The following table gives the Young's modulus, Fermi velocity and bulk modulus of 10 crystals with the Heusler structure. The values are results of PBEsol calculations carried out in GPAW 26.7.0.

```
crystal  Young's modulus (GPa)  mean Fermi velocity (×10⁵ m/s)  bulk modulus (GPa)
LiAl2Ir                    175                            7.79                 145
LiGa2Ir                    121                            8.17                 142
ZnNi2Pb                     55                            6.04                 130
LiIn2Ir                    117                            9.00                 120
LiCd2Pt                     76                           10.59                 101
YInCu2                     114                            6.87                  99
LuYCu2                     106                            5.34                  83
Li2InAg                     52                           11.01                  45
Li2CdSn                     50                            9.51                  41
Li2InCd                     57                           12.30                  38
```

- The Young's modulus and the bulk modulus broadly go together: crystals whose Young's modulus is higher mostly have a higher bulk modulus.
- YInCu2 and ZnNi2Pb do not fit the pattern. With 114 GPa, YInCu2 has a higher Young's modulus than ZnNi2Pb with 55 GPa, yet the bulk modulus of YInCu2 (99 GPa) is lower than that of ZnNi2Pb (130 GPa).
- Down the group the Young's modulus falls at each step: LiAl2Ir 175 GPa, LiGa2Ir 121 GPa, LiIn2Ir 117 GPa.
- Averaged over the 3 crystals that contain iridium, the Young's modulus is 138 GPa, against 73 GPa for the others.